### Results for crystals of space group R3m that contain phosphorus: lattice parameter a, elastic constant C44, elastic constant C13 and elastic constant C12

Calculations with GFN1-xTB, run in tblite 0.8.0, provide the lattice parameter a, elastic constant C44, elastic constant C13 and elastic constant C12 of the 8 crystals of space group R3m that contain phosphorus below.

| crystal | a (Å) | C44 (GPa) | C13 (GPa) | C12 (GPa) |
|---|---|---|---|---|
| Al2Ga5As6P | 4.04 | 27 | 30.63 | 36.65 |
| Al2In3As3P2 | 4.13 | 16 | 43.53 | 51.00 |
| Al3GaInP5 | 4.00 | 30 | 40.68 | 46.50 |
| Al4In3As3P4 | 4.04 | 18 | 42.88 | 49.36 |
| Al5AsP4 | 3.93 | 31 | 36.97 | 45.26 |
| AlIn6As3P4 | 4.19 | 16 | 42.83 | 46.72 |
| Al3Ga2As3P2 | 3.97 | 28 | 36.03 | 43.60 |
| AlIn6As2P5 | 4.18 | 20 | 43.41 | 50.95 |

The table shows a tendency for the elastic constant C44 to be lower when the lattice parameter a is larger. Compared with Al3Ga2As3P2, Al3GaInP5 has a larger lattice parameter a (4.00 Å against 3.97 Å) and still an elastic constant C44 that is higher (30 GPa against 28 GPa). The mean lattice parameter a is 4.11 Å for the 5 crystals that contain indium and 3.98 Å for all other entries.